### Calculated density of states near the Fermi level, change in volume per atom and substitution energy of fluorine-doped crystals

For 8 fluorine-doped crystals, density of states near the Fermi level, change in volume per atom and substitution energy were computed. The method was r2SCAN, and the program was the unnamed code. The table shows the results.

| crystal | crystal structure | defect | DOS within 0.4 eV of the Fermi level (states/eV per atom) | change in volume (%) | substitution energy (eV) |
|---|---|---|---|---|---|
| CuO | P4_2/mmc | F-doped, cell of 32 atoms | 0.59 | 1.108 | -0.57 |
| RuO2 | P4_2/mnm | F-doped, cell of 24 atoms | 0.55 | 0.996 | -0.78 |
| SrRuO3 | Imma | F-doped, cell of 30 atoms | 0.30 | 0.962 | -0.74 |
| BaSrTa2O6 | P4/mmm | F-doped, cell of 40 atoms | 0.26 | 0.622 | 1.73 |
| Nb4O5 | P4_2/nmc | F-doped, cell of 36 atoms | 0.25 | 0.724 | -0.19 |
| Ba2ZrNbO6 | P4/mmm | F-doped, cell of 40 atoms | 0.23 | 0.708 | 0.69 |
| LiInO | P4/mmm | F-doped, cell of 24 atoms | 0.12 | 1.500 | -2.11 |
| Y2BiO2 | I4/mmm | F-doped, −0.75% biaxial strain in the (001) plane, cell of 25 atoms | 0.11 | -1.649 | -0.08 |

The change in volume per atom is largest for F-doped LiInO (1.500 %) and smallest for F-doped Y2BiO2 (-1.649 %). Where the substitution energy is higher, the change in volume per atom is mostly smaller. F-doped CuO and F-doped RuO2 break the trend. The substitution energy is higher for F-doped CuO (-0.57 eV) than for F-doped RuO2 (-0.78 eV). The change in volume per atom is larger for F-doped CuO (1.108 %) than for F-doped RuO2 (0.996 %). Defect energies are given for neutral defects. Atoms are exchanged with the pure elements.